The table lists band gaps for 13 crystals that contain phosphorus, calculated with PBEsol0 in PySCF 2.15.1. Structural relaxation preceded these calculations and was done with r2SCAN. The mean atomic mass is derived from the formula rather than computed.

```json
[
  {"crystal": "Al3InAsP3 (Pmm2)", "band gap (eV)": 2.70, "mean atomic mass (u)": 45},
  {"crystal": "Al3AsP2 (P3m1)", "band gap (eV)": 2.69, "mean atomic mass (u)": 36},
  {"crystal": "Al3InP3N (Pmm2)", "band gap (eV)": 2.32, "mean atomic mass (u)": 38},
  {"crystal": "Al3InSbP3 (Pmm2)", "band gap (eV)": 2.09, "mean atomic mass (u)": 51},
  {"crystal": "B4SbAsP2 (Pmm2)", "band gap (eV)": 2.06, "mean atomic mass (u)": 38},
  {"crystal": "AlIn3As2P2 (C2)", "band gap (eV)": 1.85, "mean atomic mass (u)": 73},
  {"crystal": "InP (zinc blende)", "band gap (eV)": 1.82, "mean atomic mass (u)": 73},
  {"crystal": "AlIn2SbP2 (I-4m2)", "band gap (eV)": 1.62, "mean atomic mass (u)": 73},
  {"crystal": "In4AsP3 (P-43m)", "band gap (eV)": 1.52, "mean atomic mass (u)": 78},
  {"crystal": "AlIn2SbP2 (Imm2)", "band gap (eV)": 1.51, "mean atomic mass (u)": 73},
  {"crystal": "In2AsP (P-4m2)", "band gap (eV)": 1.22, "mean atomic mass (u)": 84},
  {"crystal": "In4As3P (P-43m)", "band gap (eV)": 0.95, "mean atomic mass (u)": 89},
  {"crystal": "NbP (I4_1md)", "band gap (eV)": 0.00, "mean atomic mass (u)": 62}
]
```

Crystals with a larger band gap mostly have a lower mean atomic mass. The trend does not hold for In4AsP3 and NbP. With 1.52 eV against 0.00 eV, the band gap of In4AsP3 is larger, while its mean atomic mass, 78 u against 62 u, is higher. Separating the 7 crystals that contain aluminium gives a mean band gap of 2.11 eV for them and 1.26 eV for the rest. Of the crystals listed, Al3InAsP3 has the largest band gap (2.70 eV) and NbP the smallest band gap (0.00 eV).

Whether every crystal listed here can be made is not settled by these calculations. Some are known only on paper.